For 13 crystals that contain rhenium, the density and formation energy are given in the following table. The values were obtained from calculations with r2SCAN in the unnamed plane-wave code. No calculation is needed for the mean atomic mass, since it follows from the formula of each crystal.

| crystal | structure | mean atomic mass (u) | density (g/cm³) | formation energy (eV/atom) |
|---|---|---|---|---|
| ReW6Mo | P2/m | 173 | 18.27 | 0.0220 |
| ReC2 | P6_3/mmc | 70 | 12.03 | 1.3759 |
| Mn3Al2Re | Amm2 | 67 | 9.25 | −0.0578 |
| Mn2CdReGe2 | Cccm | 92 | 8.60 | 0.0933 |
| Al2Re | P6_3/mmc | 80 | 8.14 | 0.2337 |
| AgAuRe2O8 | I-4 | 67 | 7.97 | −1.2596 |
| NaAuRe2O8 | I-4 | 60 | 7.16 | −1.5436 |
| Sr2LiReO6 | Fm-3m | 46 | 6.38 | −2.5737 |
| CaReF6 | R-3m | 43 | 5.59 | −2.9678 |
| NaCuRe2O8 | I-4 | 49 | 5.52 | −1.6251 |
| Ca2LiReO6 | Fm-3m | 37 | 5.46 | −2.4741 |
| ReMoO6 | P6/mmm | 47 | 5.36 | −1.8476 |
| ReMoO6 | Cmmm | 47 | 5.36 | −1.8580 |

Of all crystals in the table, ReC2 has the highest formation energy, 1.3759 eV/atom, while CaReF6 has the lowest formation energy, −2.9678 eV/atom. When the crystals are compared in pairs, the one with the higher mean atomic mass usually also has the higher formation energy. An exception to this tendency is formed by ReW6Mo and ReC2. The mean atomic mass of ReW6Mo is higher (173 u against 70 u), yet its formation energy (0.0220 eV/atom) is lower than that of ReC2 (1.3759 eV/atom).